### Computed band gap and electronic permittivity across crystals with the rock-salt structure

For 8 crystals with the rock-salt structure we calculated the band gap and electronic permittivity with PBE in Quantum ESPRESSO 7.5, and the results are in the table below. These calculations start from structures that had already been relaxed with PBEsol. The mean atomic mass in the table comes straight from the formula, not from the calculations.

| crystal | band gap (eV) | electronic relative permittivity | mean atomic mass (u) |
|---|---|---|---|
| LiF | 9.201 | 2.1 | 12.97 |
| MgO | 4.789 | 3.2 | 20.15 |
| AlN | 4.657 | 5.1 | 20.49 |
| MgS | 2.820 | 5.4 | 28.18 |
| GaN | 0.606 | 8.0 | 41.87 |
| RbH | 2.893 | 2.8 | 43.24 |
| CsH | 2.268 | 3.2 | 66.96 |
| AgCl | 0.906 | 5.3 | 71.66 |

On the whole, the mean atomic mass and the band gap move in opposite directions: a higher mean atomic mass tends to come with a smaller band gap. The trend breaks for CsH and GaN. CsH has a mean atomic mass of 66.96 u and GaN one of 41.87 u, yet the band gap is 2.268 eV for CsH and 0.606 eV for GaN, so larger for CsH. The band gap ranges from 0.606 eV for GaN up to 9.201 eV for LiF.

The band gaps from PBE typically fall short of the measured ones.